Nitrogen interstitials: calculated maximum shift of a host atom and density of states near the Fermi level

Calculations with PBEsol in Quantum ESPRESSO have given us the maximum shift of a host atom and density of states near the Fermi level of 11 nitrogen interstitials, which are set out in the table below.

```
crystal     crystal structure                            defect  max. shift of a host atom (Å)  DOS within 0.4 eV of the Fermi level (states/eV per atom)
Ti2N                 P4_2/mnm  N interstitial, cell of 25 atoms                          0.075                                                      0.461
TiTaC2                   R-3m  N interstitial, cell of 29 atoms                          0.166                                                      0.267
AuPt                     R-3m  N interstitial, cell of 33 atoms                          0.236                                                      0.556
ZrN                 rock salt  N interstitial, cell of 33 atoms                          0.300                                                      0.310
MoN                    P6_3mc  N interstitial, cell of 33 atoms                          0.335                                                      0.420
CoSi2                fluorite  N interstitial, cell of 25 atoms                          0.341                                                      0.296
BaSi                     Cmcm  N interstitial, cell of 29 atoms                          0.365                                                      0.427
Si                   I4_1/amd  N interstitial, cell of 33 atoms                          0.419                                                      0.363
WMo3N4                  P-6m2  N interstitial, cell of 33 atoms                          0.496                                                      0.359
BaCaAu2Si2               Pmm2  N interstitial, cell of 25 atoms                          0.541                                                      0.497
HfMoN2                  P-6m2  N interstitial, cell of 37 atoms                          0.661                                                      0.442
```

The highest density of states near the Fermi level in the table belongs to the N interstitial in AuPt (0.556 states/eV per atom), and the lowest to the N interstitial in TiTaC2 (0.267 states/eV per atom). No consistent trend links the density of states near the Fermi level to the maximum shift of a host atom across these crystals. The density of states near the Fermi level of the N interstitial in MoN and of the N interstitial in CoSi2 differs clearly (0.420 states/eV per atom and 0.296 states/eV per atom) even though their maximum shift of a host atom is nearly identical (0.335 Å and 0.341 Å).